For 7 films with (010) faces, the minimum direct gap, surface energy, ionisation energy and electron affinity were calculated with PBE+D3, using SIESTA. The values are collected below.

| crystal | crystal structure | film | minimum direct gap (eV) | surface energy (J/m²) | ionisation energy (eV) | electron affinity (eV) |
|---|---|---|---|---|---|---|
| SnSiO4(010) | Cmmm | 12.9 Å | 1.14 | 1.4 | 7.286 | 6.2 |
| CaHgF4(010) | Cmmm | 11.1 Å | 2.24 | 0.6 | 7.105 | 4.9 |
| Cd4SeS3(010) | Cm | 6.4 Å | 2.11 | 0.6 | 5.885 | 3.8 |
| Mg2Zn3Te5(010) | R3m | 6.6 Å | 2.34 | 0.4 | 5.442 | 3.2 |
| LaSbO4(010) | Pbcn | 12.9 Å | 2.26 | 1.2 | 5.085 | 2.8 |
| ZnHg2Te3(010) | Imm2 | 20.6 Å | 0.62 | 0.3 | 4.925 | 4.3 |
| BaSnS2(010) | P2_1/c | 12.0 Å | 1.86 | 0.4 | 3.608 | 1.8 |

Sorting by ionisation energy roughly sorts by electron affinity as well, in the same direction. This does not hold for Mg2Zn3Te5(010) against ZnHg2Te3(010). With 5.442 eV its ionisation energy is higher than the 4.925 eV of ZnHg2Te3(010), but its electron affinity is smaller: 3.2 eV compared with 4.3 eV. The ionisation energy ranges from 3.608 eV for BaSnS2(010) up to 7.286 eV for SnSiO4(010).